Crystals that contain bromine: calculated minimum direct gaps

Calculated values of minimum direct gaps are reported here for 8 crystals that contain bromine. They were obtained with PySCF at the WC level. Structural relaxation had been carried out with PBEsol before the present calculations. Unlike the other columns, the mean atomic mass is obtained from the formula alone and not from the calculations.

| crystal | mean atomic mass (u) | minimum direct gap (eV) |
|---|---|---|
| Cs4Br3Cl (Im-3m) | 100.9 | 4.6 |
| KBr (zinc blende) | 59.5 | 4.5 |
| KBr (rock salt) | 59.5 | 4.3 |
| KBr (CsCl type) | 59.5 | 4.3 |
| KBr (P6_3/mmc) | 59.5 | 4.3 |
| K4Br3Cl (Im-3m) | 53.9 | 4.2 |
| Rb4Br3Cl (Im-3m) | 77.1 | 4.2 |
| Rb2IBr (P4/mmm) | 94.4 | 3.9 |

We find no consistent trend linking the mean atomic mass to the minimum direct gap among the entries listed. Across the table, the minimum direct gap is largest for Cs4Br3Cl (4.6 eV) and smallest for Rb2IBr (3.9 eV).